Let us work through a set of 8 crystals that contain nitrogen. Their maximum zone-centre phonon frequency without LO shift and mean nearest-neighbour distance were calculated with the unnamed plane-wave code at the HSE06 level and are listed below.

| crystal | structure | max. phonon at Γ, no LO shift (cm⁻¹) | mean nearest-neighbour distance (Å) |
|---|---|---|---|
| Ti4C3N | Pm-3m | 632.11 | 2.1387 |
| Y3InN | Pm-3m | 407.19 | 2.5998 |
| GaN | wurtzite | 708.12 | 1.9454 |
| GaN | rock salt | 257.48 | 2.1045 |
| InNi3N | Pm-3m | 560.46 | 2.0733 |
| Er3InN | Pm-3m | 406.48 | 2.5737 |
| Sc3InN | Pm-3m | 478.30 | 2.4087 |
| AlGa4InN6 | Cmmm | 707.17 | 2.0716 |

Now compare maximum zone-centre phonon frequency without LO shift with mean nearest-neighbour distance. On the whole, the crystals with a higher maximum zone-centre phonon frequency without LO shift are the ones whose mean nearest-neighbour distance is smaller. A departure from this is found for Y3InN and GaN (rock salt). Although the maximum zone-centre phonon frequency without LO shift of Y3InN is higher (407.19 cm⁻¹ versus 257.48 cm⁻¹), its mean nearest-neighbour distance is larger (2.5998 Å versus 2.1045 Å). The largest mean nearest-neighbour distance in the table belongs to Y3InN (2.5998 Å). The smallest belongs to GaN (wurtzite) (1.9454 Å).